**Lattice parameter a, formation energy and Young's modulus for a set of crystals of space group Fmmm that contain molybdenum**

In the table below, 6 crystals of space group Fmmm that contain molybdenum are listed together with their lattice parameter a, formation energy and Young's modulus, which were calculated with MACE-MPA-0 using MACE 0.3.16.

| crystal | a (Å) | formation energy (eV/atom) | Young's modulus (GPa) |
|---|---|---|---|
| W2MoSi6 | 4.534 | -0.41 | 472 |
| W3Mo2Si10 | 4.533 | -0.42 | 467 |
| Cr2Mo5 | 3.104 | 0.07 | 317 |
| Ta2Mo3 | 3.221 | -0.06 | 251 |
| NbMo2 | 3.201 | -0.08 | 241 |
| CoMo2 | 3.473 | 0.08 | 166 |

Of the crystals listed, CoMo2 has the highest formation energy, at 0.08 eV/atom, and W3Mo2Si10 the lowest, at -0.42 eV/atom. A higher formation energy tends to go with a lower Young's modulus in this table. An exception is found in Cr2Mo5 and NbMo2: Cr2Mo5 has the higher formation energy of the two (0.07 eV/atom against -0.08 eV/atom), yet its Young's modulus is higher than that of NbMo2 (317 GPa against 241 GPa).